### A table of band gaps for crystals that contain zirconium

For 9 crystals that contain zirconium, we calculated the band gaps using HSE06 as implemented in VASP 6.6.1, and the results are collected here. Before the calculations, the structures were relaxed using r2SCAN. Mean atomic masses are taken from the chemical formulas rather than from the calculations.

<table>
<tr><th>crystal</th><th>structure</th><th>band gap (eV)</th><th>mean atomic mass (u)</th></tr>
<tr><td>ZrTa3Si3Ge</td><td>Pm</td><td>0.00</td><td>98.87</td></tr>
<tr><td>ZrHfSi2O8</td><td>Pm</td><td>5.97</td><td>37.82</td></tr>
<tr><td>ZrZnCu2Se4</td><td>Ama2</td><td>0.95</td><td>74.95</td></tr>
<tr><td>ZrTi3O8</td><td>P-42m</td><td>4.07</td><td>30.23</td></tr>
<tr><td>ZrSe</td><td>WC type</td><td>0.00</td><td>85.10</td></tr>
<tr><td>ZrTi2Pb3O9</td><td>Pmm2</td><td>3.38</td><td>63.50</td></tr>
<tr><td>ZrO2</td><td>Pbca</td><td>5.47</td><td>41.07</td></tr>
<tr><td>ZrTiS4</td><td>P-4m2</td><td>1.03</td><td>44.56</td></tr>
<tr><td>ZrSnO4</td><td>P2_1/c</td><td>4.40</td><td>45.66</td></tr>
</table>

- The mean atomic mass and the band gap broadly move in opposite directions: where the mean atomic mass is higher, the band gap is mostly smaller.
- Compare ZrO2 and ZrTi3O8: the mean atomic mass is higher for ZrO2 (41.07 u against 30.23 u), while the band gap of ZrO2 is larger (5.47 eV against 4.07 eV).
- On average, the band gap is 4.66 eV for the 5 crystals that contain oxygen and 0.49 eV for the others.